Computed transverse speed of sound, elastic constant C33 and formation energy of selected crystals that contain boron

The following values of the transverse speed of sound, elastic constant C33 and formation energy refer to 16 crystals that contain boron and were obtained from PBE calculations performed with the unnamed code.

| crystal | transverse speed of sound (km/s) | C33 (GPa) | formation energy (eV/atom) |
|---|---|---|---|
| ScBO3 (R-3c) | 4.839 | 196.20 | -3.011 |
| LaGaB2O6 (R3) | 2.800 | 114.54 | -2.536 |
| BPO4 (I-4) | 4.776 | 160.33 | -2.282 |
| AlBN2 (P3m1) | 6.594 | 656.17 | -0.910 |
| AlBPN (P3m1) | 6.247 | 380.41 | -0.744 |
| LaLuRh6B4 (P6/mmm) | 3.244 | 311.34 | -0.676 |
| B2PN (P3m1) | 7.681 | 642.04 | -0.230 |
| InBPN (P3m1) | 3.833 | 347.80 | -0.111 |
| AlGaBAs3 (P3m1) | 3.276 | 182.59 | -0.093 |
| In3BAs2P2 (R3m) | 2.377 | 140.47 | 0.018 |
| B6Sb (R-3m) | 5.649 | 302.28 | 0.028 |
| InBSbP (R3m) | 2.927 | 169.56 | 0.114 |
| InBAsP (P-4m2) | 2.845 | 156.93 | 0.117 |
| B2Te5 (I4/m) | 1.817 | 100.21 | 0.198 |
| AlBSb2 (R3m) | 2.888 | 153.65 | 0.301 |
| InBSb2 (R3m) | 1.929 | 113.27 | 0.431 |

At the upper end of the elastic constant C33 values stands AlBN2, with 656.17 GPa. At the lower end stands B2Te5, with 100.21 GPa. Crystals with a higher transverse speed of sound tend, on the whole, to have a higher elastic constant C33 as well. BPO4 and LaLuRh6B4 illustrate that the relation is not strict: BPO4 has the higher transverse speed of sound of the two (4.776 km/s against 3.244 km/s), yet the lower elastic constant C33 (160.33 GPa against 311.34 GPa).